Films with (010) faces that contain molybdenum: mean nearest-neighbour distance and surface energy

The table lists mean nearest-neighbour distance and surface energy for 19 films with (010) faces that contain molybdenum, calculated with PET-MAD-S 1.6 in UPET 0.3.1.

```
crystal,crystal structure,film,mean nearest-neighbour distance (Å),surface energy (J/m²)
Pt2Mo(010),Immm,5.9 Å,2.718,2.98
W3Mo2(010),Fmmm,8.9 Å,2.660,3.30
TiMo(010),Cmmm,11.7 Å,2.669,2.38
WMo(010),Cmmm,18.0 Å,2.701,3.24
HfMoAs4(010),Cm,5.0 Å,2.519,1.58
Ti3MoN2(010),Imm2,8.3 Å,2.017,2.27
MoSiGe(010),Fdd2,8.8 Å,2.536,1.62
Ti2Mo2CN(010),Imm2,6.3 Å,2.036,2.26
Ta2W2Mo(010),Fmm2,9.1 Å,2.710,2.99
Mo2C(010),Pbcn,12.1 Å,2.077,3.11
HfMoO5(010),Cm,5.7 Å,1.823,0.40
W3Mo(010),Cmmm,6.7 Å,2.681,3.39
W2MoSi5Ge(010),Fmm2,13.6 Å,2.539,2.30
WMo3(010),Immm,8.9 Å,2.647,3.12
IrMoO5(010),Amm2,9.9 Å,1.864,0.86
WMoSi4(010),Cmmm,15.7 Å,2.553,2.11
NbWMo2(010),Cmm2,9.1 Å,2.677,2.89
TaMo(010),Cmmm,14.0 Å,2.739,2.64
WMo3Si8(010),Immm,3.9 Å,2.495,2.08
```

Mean nearest-neighbour distance ranges from 1.823 Å for HfMoO5(010) to 2.739 Å for TaMo(010). In general, where the mean nearest-neighbour distance is larger, the surface energy is higher too. The tendency does not hold for TaMo(010) compared with W3Mo2(010). Although the mean nearest-neighbour distance of TaMo(010) is larger (2.739 Å against 2.660 Å), its surface energy, 2.64 J/m², is lower than the 3.30 J/m² of W3Mo2(010).